Results for crystals that contain cadmium (elastic constant C12, shear modulus, longitudinal speed of sound and elastic constant C11)

What follows are calculated elastic constant C12, shear modulus, longitudinal speed of sound and elastic constant C11 for 11 crystals that contain cadmium. I did the calculations in SIESTA at the vdW-DF-cx level.

| crystal | C12 (GPa) | shear modulus (GPa) | longitudinal speed of sound (km/s) | C11 (GPa) |
|---|---|---|---|---|
| AlCdSbSe (R3m) | 36 | 21.05 | 4.1 | 84 |
| In2CdTe4 (I-4) | 26 | 12.96 | 2.8 | 38 |
| CdHgSeS (P3m1) | 59 | 12.42 | 3.5 | 85 |
| RbCdSb (P4/nmm) | 14 | 13.35 | 2.9 | 52 |
| Cd2HgSeS2 (P3m1) | 46 | 12.91 | 3.5 | 77 |
| Cd6Mo (Fm-3m) | 70 | 39.53 | 4.0 | 116 |
| CdSn2Se2S (P3m1) | 43 | 26.80 | 4.0 | 97 |
| In2CdSiAs4 (I-42m) | 43 | 26.26 | 4.2 | 82 |
| CsCdSb (P4/nmm) | 10 | 11.19 | 2.5 | 43 |
| CdS (P6_3mc) | 60 | 15.60 | 4.2 | 88 |
| In2CdSe4 (I-4) | 29 | 16.04 | 3.2 | 46 |

There is a loose tendency for crystals with a higher longitudinal speed of sound to have a higher elastic constant C11 too. Compare In2CdSiAs4 with Cd6Mo. The longitudinal speed of sound of In2CdSiAs4 is 4.2 km/s, that of Cd6Mo 4.0 km/s, but the elastic constant C11 of In2CdSiAs4, 82 GPa, is lower than that of Cd6Mo, 116 GPa.